Listed are 8 crystals that contain sodium together with their band gaps. The numbers come from calculations with vdW-DF2, run in SIESTA 5.4.2. Structures were relaxed with PBE first, and the properties were then calculated on those fixed structures with a different method. Unlike the other columns, the mean atomic mass comes from the formula alone and needs no calculation.

```
crystal           mean atomic mass (u)  band gap (eV)
NaAlH4 (I-4m2)                     9.0           2.74
NaNiO2 (C2/m)                     28.4           0.22
NaCoO2 (R-3m)                     28.5           1.00
NaLiMn2S4 (Pmm2)                  33.5           0.00
Na2TaNbO6 (P4mm)                  41.6           1.90
KNaTaNbO6 (Pmm2)                  43.2           1.81
Na3ICl2 (P-3m1)                   44.5           2.88
NaTl (CsCl type)                 113.7           0.00
```

Within this table, the band gap and the mean atomic mass look unrelated.